For 8 sheets that contain selenium, we calculated work function, band gap and layer spacing with PBE+D3(BJ) as implemented in GPAW, and the results are collected below.

| crystal | form | work function (eV) | band gap (eV) | layer spacing (Å) |
|---|---|---|---|---|
| HgSiSeC | 2 layers | 4.0 | 0.0 | 6.34 |
| NiSe | 3 layers | 4.8 | 0.0 | 5.16 |
| Hf3Te2Se2S2 | 2 layers | 4.9 | 0.0 | 6.45 |
| Cr2SeS2 | parallel, S over Cr | 5.0 | 0.0 | 9.66 |
| TiSe2 | 4 layers | 5.3 | 0.0 | 5.92 |
| TaSe2 | turned 180°, Se over Se | 5.4 | 0.0 | 6.84 |
| GeSe2 | 3 layers | 5.5 | 0.0 | 5.98 |
| TaBiSe2S2 | 2 layers | 5.5 | 0.0 | 6.10 |

Of all entries, Cr2SeS2 has the largest layer spacing, at 9.66 Å, and NiSe the smallest, at 5.16 Å. Sorting the table by layer spacing does not bring the work function into any clear order.

The 3 crystals that contain sulfur have a mean layer spacing of 7.40 Å, and the others one of 6.05 Å. HgSiSeC and Hf3Te2Se2S2 have nearly the same layer spacing (6.34 Å and 6.45 Å), but clearly different work functions: 4.0 eV against 4.9 eV.